**How crystals of space group Cmmm compare: degree of spin polarisation near the Fermi level, net spin moment per atom and density of states near the Fermi level**

We calculated the degree of spin polarisation near the Fermi level, net spin moment per atom and density of states near the Fermi level of 9 crystals of space group Cmmm. The method was PBEsol, and the program was FLEUR MaX-R8.1. The results fill the table below. The structures themselves were not relaxed here. That was done before, with PBE. The mean atomic mass is not a calculated result. It follows directly from each formula.

| crystal | mean atomic mass (u) | degree of spin polarisation (%) | net moment per atom (μB) | DOS within 0.2 eV of the Fermi level (states/eV per atom) |
|---|---|---|---|---|
| TaNiO4 | 50.61 | 11 | 0.20 | 0.37 |
| SrMn2O3 | 40.92 | 32 | 1.22 | 0.41 |
| TiVO4 | 27.13 | 99 | 0.17 | 0.48 |
| Fe3Co | 56.62 | 11 | 2.29 | 0.75 |
| FeNi2 | 57.74 | 62 | 1.35 | 0.85 |
| Fe5Pt2Os | 107.45 | 1 | 1.44 | 1.22 |
| Ni3Cu | 59.91 | 67 | 0.39 | 1.33 |
| Fe5Pt2Ru | 96.31 | 1 | 1.61 | 1.39 |
| Ni3Pt | 92.79 | 71 | 0.56 | 1.66 |

Crystals with a larger net spin moment per atom mostly have a lower degree of spin polarisation near the Fermi level. The rule is not strict, though. The tendency does not hold for FeNi2 and TaNiO4. With 1.35 μB against 0.20 μB, FeNi2 has the larger net spin moment per atom, but with 62 % against 11 %, its degree of spin polarisation near the Fermi level is higher. Split the table in two. The 4 crystals that contain iron average 1.67 μB in net spin moment per atom, the rest 0.51 μB. At the top for net spin moment per atom stands Fe3Co, with 2.29 μB. At the bottom stands TiVO4, with 0.17 μB.